### Results for crystals of three elements: density of states near the Fermi level and volume per atom

This table lists the density of states near the Fermi level and volume per atom of 8 crystals of three elements, calculated with AM05 in SIESTA. The mean atomic mass isn't a calculated result. It follows directly from the formula.

| crystal | DOS within 0.2 eV of the Fermi level (states/eV per atom) | mean atomic mass (u) | volume per atom (Å³) |
|---|---|---|---|
| TaNbMo2 (Cmmm) | 0.66 | 116.44 | 16.331 |
| AlRu2W (Heusler) | 1.13 | 103.24 | 14.013 |
| Cu3Ag3Sn2 (Pmm2) | 0.27 | 93.96 | 16.360 |
| Zr2Nb2N3 (I4/mmm) | 0.46 | 58.61 | 12.589 |
| GaNi5P (P4/mmm) | 0.19 | 56.31 | 11.205 |
| GaCo3N (Pm-3m) | 0.78 | 52.11 | 10.133 |
| NbSiC2 (P3m1) | 0.25 | 36.25 | 12.219 |
| VSiC2 (P3m1) | 0.24 | 25.76 | 10.864 |

In most cases, the crystals with a larger volume per atom also show a higher mean atomic mass. Compare Cu3Ag3Sn2 with TaNbMo2. Although the volume per atom of Cu3Ag3Sn2 is larger (16.360 Å³ against 16.331 Å³), its mean atomic mass is lower, at 93.96 u against 116.44 u. The volume per atom ranges from 10.133 Å³ for GaCo3N up to 16.360 Å³ for Cu3Ag3Sn2.